**Crystals of space group Imm2 compared by band gap and effective hole mass**

We calculated the band gap and effective hole mass of 6 crystals of space group Imm2 with PBEsol, using GPAW 26.7.0, and list them in the table. The crystal structures had been relaxed beforehand with a different method, r2SCAN. The mean atomic mass needs no calculation of the crystal, since it follows from the formula alone.

| crystal | mean atomic mass (u) | band gap (eV) | hole mass (mₑ) |
|---|---|---|---|
| Al2GaSb2As | 74 | 0.522 | 0.117 |
| B3SbAsP | 43 | 0.559 | 0.238 |
| Al3SbAsP | 51 | 1.041 | 0.239 |
| Al2InAsP2 | 51 | 1.296 | 0.246 |
| Al2GaAsP2 | 43 | 1.387 | 0.263 |
| Mg2Zn3O5 | 32 | 1.359 | 1.218 |

The largest effective hole mass belongs to Mg2Zn3O5 (1.218 mₑ) and the smallest to Al2GaSb2As (0.117 mₑ). Crystals with a larger band gap tend to have a larger effective hole mass as well. Al2GaAsP2 and Mg2Zn3O5 provide a counterexample. The band gap of Al2GaAsP2 is larger (1.387 eV against 1.359 eV), but the effective hole mass of Al2GaAsP2 is smaller (0.263 mₑ against 1.218 mₑ). Among the crystals, 3 contain antimony. Their effective hole mass averages 0.198 mₑ, while that of the others averages 0.576 mₑ.